# Results for films with (010) faces: density of states near the Fermi level, work function, surface energy and mean nearest-neighbour distance

Using the unnamed code with PBEsol, we computed density of states near the Fermi level, work function, surface energy and mean nearest-neighbour distance for 9 films with (010) faces. The values follow.

\begin{tabular}{lrrrrrr}
\hline
crystal & crystal structure & film & DOS within 0.2 eV of the Fermi level (states/eV per atom) & work function (eV) & surface energy (J/m²) & mean nearest-neighbour distance (Å) \\
\hline
Fe6Co5Ni(010) & Cmmm & 5.9 Å & 0.973 & 4.979 & 2.672 & 2.3823 \\
CoPt2Rh(010) & C2/m & 5.4 Å & 1.685 & 5.116 & 2.449 & 2.5143 \\
CrW2MoN4(010) & Cm & 5.7 Å & 0.494 & 4.548 & 2.297 & 2.0147 \\
Hf3P2(010) & Pnma & 7.1 Å & 0.693 & 3.831 & 2.273 & 2.5748 \\
CoCu5Pt(010) & Cm & 3.9 Å & 0.759 & 4.725 & 2.052 & 2.4162 \\
Ti3SeS2(010) & Cm & 8.2 Å & 0.837 & 3.739 & 1.758 & 2.4186 \\
Th2SiGe(010) & Pmc2\_1 & 11.7 Å & 0.906 & 3.449 & 1.571 & 2.8300 \\
LaSi(010) & Pnma & 7.9 Å & 0.780 & 2.943 & 1.022 & 2.7428 \\
Cu2GeTe3(010) & Imm2 & 18.8 Å & 0.183 & 4.609 & 0.374 & 2.5208 \\
\hline
\end{tabular}

Crystals whose work function is larger tend to have a higher surface energy as well. This does not hold for Cu2GeTe3(010) and Ti3SeS2(010). Although Cu2GeTe3(010) has the larger work function (4.609 eV against 3.739 eV), its surface energy of 0.374 J/m² is lower than the 1.758 J/m² of Ti3SeS2(010). Mean work function: 4.940 eV for the 3 crystals that contain cobalt, 3.853 eV for the others. The largest work function belongs to CoPt2Rh(010) (5.116 eV), the smallest to LaSi(010) (2.943 eV). Although CrW2MoN4(010) and Cu2GeTe3(010) nearly match in work function (4.548 eV against 4.609 eV), their surface energies are clearly apart, 2.297 J/m² against 0.374 J/m².